## Results for crystals of space group P-3m1 that contain fluorine: elastic constant C11 and formation energy

Below are the elastic constant C11 and formation energy of 6 crystals of space group P-3m1 that contain fluorine. They were calculated, not measured. The method was PBEsol, and the program was VASP. The mean atomic mass was taken from the formula. The calculations do not affect it.

| crystal | C11 (GPa) | mean atomic mass (u) | formation energy (eV/atom) |
|---|---|---|---|
| Cs2NaF3 | 36 | 58 | −2.60 |
| K2GeF6 | 62 | 29 | −2.78 |
| Lu2YF9 | 175 | 51 | −4.15 |
| Ba2SrF6 | 104 | 53 | −3.89 |
| SrCa2F6 | 130 | 31 | −3.95 |
| Rb2GeF6 | 55 | 40 | −2.79 |

The elastic constant C11 and the formation energy tend to move in opposite directions. This holds for most entries. An exception appears with K2GeF6 and Rb2GeF6. With 62 GPa, K2GeF6 has the higher elastic constant C11, while Rb2GeF6 has 55 GPa. The formation energy of K2GeF6, −2.78 eV/atom, is higher than the −2.79 eV/atom of Rb2GeF6.